For 8 crystals of space group P-4m2 that contain sulfur, the table lists the maximum zone-centre phonon frequency without LO shift, volume per atom and band gap as computed with LDA. I ran all calculations in CP2K.

```
crystal  max. phonon at Γ, no LO shift (cm⁻¹)  volume per atom (Å³)  band gap (eV)
SiGeS4                                 631.71                  20.1          1.081
TiSiS4                                 625.22                  20.6          0.538
Pb2SO                                  259.64                  21.5          0.000
SiSnS4                                 592.49                  21.7          1.061
HgSnS2                                 239.83                  28.3          0.000
Cd2TeS                                 245.17                  28.7          0.359
HgPbS2                                 257.79                  28.8          0.323
Hg2TeS                                 224.24                  29.1          0.000
```

The volume per atom ranges from 20.1 Å³ for SiGeS4 to 29.1 Å³ for Hg2TeS. I observe a tendency for the maximum zone-centre phonon frequency without LO shift to decrease as the volume per atom increases, with some exceptions. An exception: HgPbS2 has a larger volume per atom than HgSnS2 (28.8 Å³ against 28.3 Å³), yet its maximum zone-centre phonon frequency without LO shift of 257.79 cm⁻¹ is higher than the 239.83 cm⁻¹ of HgSnS2. Although the volume per atom of Pb2SO (21.5 Å³) is close to that of SiSnS4 (21.7 Å³), their maximum zone-centre phonon frequencies without LO shift differ markedly, at 259.64 cm⁻¹ and 592.49 cm⁻¹.